# A table of volume per atom and Young's modulus for crystals of space group Amm2

The table lists the volume per atom and Young's modulus of 7 crystals of space group Amm2, which I calculated with SevenNet-0 in SevenNet.

| crystal | volume per atom (Å³) | Young's modulus (GPa) |
|---|---|---|
| Hf5TaN6 | 11.53 | 296.09 |
| Ta2NbP3 | 16.02 | 208.10 |
| WMoSi3Ge | 14.11 | 150.75 |
| TiWSi4 | 14.12 | 132.46 |
| Ti4Ga2Fe5Co | 13.17 | 128.61 |
| Ti3Co2NiGe3 | 13.83 | 125.97 |
| HfTiSi4 | 15.53 | 121.49 |

There is no clear pattern connecting the volume per atom with the Young's modulus in these data.